# Crystals of space group P4/nmm that contain nitrogen: lattice parameter c and density

The table below lists the lattice parameter c and density of 9 crystals of space group P4/nmm that contain nitrogen, all calculated with TPSS in VASP.

```
crystal  c (Å)  density (g/cm³)
ScAlN2    8.46             4.10
TiAlN2    8.42             4.72
SrZnNF    8.44             5.35
GaAlN2    8.34             5.75
TaAlN     9.04             9.36
TiTaN     7.96            10.68
TaNbN     8.05            12.03
TaCrN     7.37            12.32
TaMoN     7.83            12.95
```

Crystals with a larger lattice parameter c mostly have a lower density. One case that goes against this is TaAlN compared with TiAlN2. With a lattice parameter c of 9.04 Å against 8.42 Å, TaAlN has the larger lattice parameter c, but its density of 9.36 g/cm³ is higher than the 4.72 g/cm³ of TiAlN2. TaAlN comes out with the largest lattice parameter c in the table, 9.04 Å, while TaCrN has the smallest, 7.37 Å.